Results for crystals that contain nickel, maximum atomic spin moment and Fermi velocity

Here are the calculated maximum atomic spin moment and Fermi velocity for 13 crystals that contain nickel, obtained with LDA in CP2K. The geometries come from a prior relaxation with PBEsol. For completeness: the mean atomic mass is derived from the formula alone.

| crystal | structure | mean atomic mass (u) | max. spin moment of an atom (μB) | mean Fermi velocity (×10⁵ m/s) |
|---|---|---|---|---|
| ZnFeNiPb | P4mm | 96.78 | 2.721 | 2.429 |
| Fe2CoNi | P4/mmm | 57.33 | 2.809 | 2.549 |
| Fe3Ni | Cmmm | 56.56 | 2.569 | 3.030 |
| MnNi3 | Cu3Au type | 57.75 | 3.299 | 2.580 |
| FeNi | P4/nmm | 57.27 | 2.543 | 3.093 |
| FeNi3 | I4/mmm | 57.98 | 2.890 | 2.443 |
| NiCu | WC type | 61.12 | 0.066 | 3.364 |
| NiCu | R-3m | 61.12 | 0.000 | 3.564 |
| NiCu | CsCl type | 61.12 | 0.174 | 2.135 |
| MnNi2Sn | Heusler | 72.76 | 3.738 | 4.559 |
| MnFeCoNi | Pmm2 | 57.10 | 2.345 | 2.278 |
| MnGaNi2 | I4/mmm | 60.51 | 3.419 | 4.602 |
| CdFeNiPb | P4mm | 108.54 | 2.729 | 2.656 |

The maximum atomic spin moment ranges from 0.000 μB for NiCu (R-3m) to 3.738 μB for MnNi2Sn. For this set, the maximum atomic spin moment and the Fermi velocity appear unrelated. The mean maximum atomic spin moment is 0.080 μB for the 3 crystals that contain copper and 2.906 μB for the remainder.

The calculations do not establish that all of these crystals can be made. A few of them exist only on paper.